For this table we calculated the minimum direct gaps of 21 crystals that contain copper, using GLLB-SC as implemented in GPAW. We started from structures that had been relaxed with PBEsol. Mean atomic masses are taken from the formulas and are not part of the calculated output.

```
crystal             minimum direct gap (eV)  mean atomic mass (u)
Cu2GeS3 (Cc)                          0.910                    49
TaCuS3 (Pnma)                         0.956                    68
GaCuO2 (Pna2_1)                       0.994                    41
LiCuO2 (C2/m)                         1.648                    26
NaCuO2 (C2/m)                         1.971                    30
CsRb3CuIrC4 (P3m1)                    2.048                    69
Na2CuP (Cmcm)                         2.089                    35
CuAgCl2 (P-4m2)                       2.209                    61
Cu2Se (R-3m)                          2.376                    69
Cu2O (R-3m)                           2.379                    48
Cs4CuRhC4 (P-3m1)                     2.427                    75
KCuO2 (Cmcm)                          2.470                    34
GaCuO2 (P6_3/mmc)                     2.972                    41
TaCu3Se3S (R3m)                       3.140                    80
Cs2NbCuSe4 (Fddd)                     3.228                    92
Rb6CuAuO2 (P-6m2)                     3.530                    81
CuCSN (P6_3mc)                        4.120                    30
AlCuO2 (P6_3/mmc)                     4.269                    31
AlCuO2 (R-3m)                         4.486                    31
CuScO2 (P6_3/mmc)                     4.835                    35
YCuO2 (P6_3/mmc)                      4.991                    46
```

If you compare minimum direct gap with mean atomic mass row by row, no consistent trend shows up. If you sort by minimum direct gap, YCuO2 comes out on top with 4.991 eV, while Cu2GeS3 sits at the bottom with 0.910 eV.